### Table of mean nearest-neighbour distance and density for crystals of space group P3m1 that contain carbon

The table below lists the mean nearest-neighbour distance and density I have calculated so far for 9 crystals of space group P3m1 that contain carbon, using MACE-MPA-0 in MACE. The column of mean atomic mass is derived from the formula of each crystal rather than calculated.

| crystal | mean atomic mass (u) | mean nearest-neighbour distance (Å) | density (g/cm³) |
|---|---|---|---|
| Ge3Sn2C | 78 | 2.309 | 5.703 |
| Ta2VCN2 | 75 | 2.171 | 12.056 |
| TiTa2V5C4 | 59 | 2.067 | 8.275 |
| HfSi3C4 | 39 | 1.935 | 5.377 |
| Sc2CS | 33 | 2.192 | 2.893 |
| Ti3V3Al2C4 | 33 | 2.185 | 4.668 |
| HfSi7C8 | 29 | 1.918 | 4.338 |
| ZrSi3C4 | 28 | 1.942 | 3.861 |
| TiSi3C4 | 23 | 1.912 | 3.322 |

I see a general tendency for a larger mean nearest-neighbour distance to go with a higher mean atomic mass. I note an exception in Sc2CS compared with TiTa2V5C4: its mean nearest-neighbour distance is larger (2.192 Å versus 2.067 Å), while its mean atomic mass is lower (33 u versus 59 u). Among these results, TiSi3C4 has the smallest mean nearest-neighbour distance (1.912 Å) and Ge3Sn2C the largest mean nearest-neighbour distance (2.309 Å).